The table lists band gap and density for 8 crystals of space group Pnma, calculated with rVV10 in the unnamed plane-wave code.

| crystal | band gap (eV) | density (g/cm³) |
|---|---|---|
| SeC2S2N2 | 1.8 | 2.418 |
| BiSBr | 1.8 | 6.308 |
| BiSeBr | 1.4 | 6.627 |
| BiTeBr | 1.1 | 6.720 |
| Bi2Se3 | 0.8 | 7.345 |
| MoSeS | 0.8 | 5.707 |
| WSe2 | 0.0 | 8.585 |
| WTe2 | 0.0 | 8.982 |

Density ranges from 2.418 g/cm³ for SeC2S2N2 to 8.982 g/cm³ for WTe2. The density and the band gap tend to move in opposite directions: a higher density mostly comes with a smaller band gap. The trend fails for BiSeBr against MoSeS. Density: 6.627 g/cm³ and 5.707 g/cm³. Band gap: 1.4 eV and 0.8 eV. So BiSeBr has the higher density, yet its band gap is larger. Going down the group, the density increases at every step: BiSBr 6.308 g/cm³, BiSeBr 6.627 g/cm³, BiTeBr 6.720 g/cm³.